For 10 crystals that contain molybdenum, we report the mean nearest-neighbour distances as obtained from calculations with PBEsol, run in GPAW. No calculation is needed for the mean atomic mass, which is obtained from the composition given by the formula.

```
crystal    structure  mean nearest-neighbour distance (Å)  mean atomic mass (u)
Ta2Mo           Fmmm                               2.7081                   153
Ta2Mo      CdI2 type                               2.7570                   153
ReMoTe2S2       Imm2                               2.4797                   100
WMoAs2P2          Cm                               2.3554                    82
Mo2SiGe3          Pm                               2.5565                    73
MoPbS4          Cmmm                               2.4159                    72
WMo2Si6         C222                               2.5546                    60
NbMoSiC          R3m                               2.2590                    57
RuMoN2      P6_3/mmc                               2.1269                    56
NbMo3N4        P-6m2                               2.1585                    55
```

A higher mean atomic mass mostly goes together with a larger mean nearest-neighbour distance in this set, with some exceptions. An example that runs the other way is WMoAs2P2, whose mean atomic mass of 82 u is higher than the 60 u of WMo2Si6, while its mean nearest-neighbour distance, 2.3554 Å, is smaller than the 2.5546 Å found for WMo2Si6.